Crystals that contain palladium: calculated degree of spin polarisation near the Fermi level, density of states near the Fermi level and maximum atomic spin moment

The table lists the degree of spin polarisation near the Fermi level, density of states near the Fermi level and maximum atomic spin moment of 17 crystals that contain palladium, as calculated at the WC level with SIESTA. Structural relaxation had been performed with PBE before the calculations reported here. The column for the mean atomic mass is given by the formula and does not depend on the calculations.

| crystal | degree of spin polarisation (%) | DOS within 0.2 eV of the Fermi level (states/eV per atom) | max. spin moment of an atom (μB) | mean atomic mass (u) |
|---|---|---|---|---|
| Co2PdPt (Pmmm) | 72.4 | 1.263 | 1.92 | 104.8 |
| CoNiPdPt (Cmmm) | 62.9 | 1.226 | 1.93 | 104.8 |
| FeNiPdPt (Pmmm) | 55.8 | 0.795 | 3.18 | 104.0 |
| NiPd5 (P-3m1) | 44.8 | 1.736 | 0.95 | 98.5 |
| FePd3 (Cu3Au type) | 45.7 | 0.815 | 3.32 | 93.8 |
| CoPd (R-3m) | 76.0 | 1.174 | 1.91 | 82.7 |
| NiPd (R-3m) | 79.5 | 1.671 | 0.81 | 82.6 |
| FePd (R-3m) | 70.5 | 0.943 | 2.97 | 81.1 |
| MnFe3Pd4 (I4/mmm) | 68.7 | 0.893 | 3.77 | 81.0 |
| MnPd (R-3m) | 55.9 | 0.717 | 3.87 | 80.7 |
| CoNi3Pd2 (Amm2) | 76.5 | 1.380 | 1.95 | 74.6 |
| Ni2Pd (Immm) | 82.6 | 1.708 | 0.77 | 74.6 |
| Co3Pd (P-6m2) | 70.4 | 1.033 | 1.78 | 70.8 |
| Ni3Pd (P-6m2) | 82.2 | 2.104 | 0.75 | 70.6 |
| Ni3Pd (Cu3Au type) | 79.8 | 1.709 | 0.74 | 70.6 |
| Fe3Pd (Cmmm) | 57.1 | 0.792 | 2.79 | 68.5 |
| MnAlNiPd (P4mm) | 27.4 | 0.525 | 3.88 | 61.8 |

Where the density of states near the Fermi level is higher, the maximum atomic spin moment is mostly smaller. A departure from this tendency is seen for CoNi3Pd2 and Co3Pd. Although the density of states near the Fermi level of CoNi3Pd2 (1.380 states/eV per atom) is higher than that of Co3Pd (1.033 states/eV per atom), its maximum atomic spin moment is larger, at 1.95 μB against 1.78 μB. The largest maximum atomic spin moment in the table is found for MnAlNiPd (3.88 μB), and the smallest for Ni3Pd (Cu3Au type) (0.74 μB). A mean maximum atomic spin moment of 3.84 μB is obtained for the 3 crystals that contain manganese, compared with 1.84 μB for the rest.

Such calculations leave open whether all of these crystals can be produced, and some of them exist only on paper.